The following table gives calculated density of states near the Fermi level and mean nearest-neighbour distance for 9 films with (001) faces. The calculations used PBE and were carried out with the unnamed code.

```
crystal        crystal structure                     film  DOS within 0.2 eV of the Fermi level (states/eV per atom)  mean nearest-neighbour distance (Å)
Ti2N(001)                 rutile                    6.1 Å                                                       1.07                                 1.98
NbC(001)               rock salt                   11.2 Å                                                       0.38                                 2.19
CrCoSi2(001)                P2_1                   13.7 Å                                                       0.65                                 2.32
Al4Ni3(001)                 C2/m                    4.6 Å                                                       0.59                                 2.37
AlCu(001)                      –  13 Å, Cu at the surface                                                       0.26                                 2.49
Ni3Sn2(001)                 Pnma                    8.2 Å                                                       0.75                                 2.53
AlGa3Pt2(001)                  –   8 Å, Al at the surface                                                       0.30                                 2.57
Al3Cu2Ag(001)                  –  13 Å, Ag at the surface                                                       0.30                                 2.57
NbW2Mo4(001)                   –  10 Å, Nb at the surface                                                       0.86                                 2.66
```

Within the present data, the mean nearest-neighbour distance gives little indication of the density of states near the Fermi level. Within the table, the mean nearest-neighbour distance is largest for NbW2Mo4(001), at 2.66 Å, and smallest for Ti2N(001), at 1.98 Å.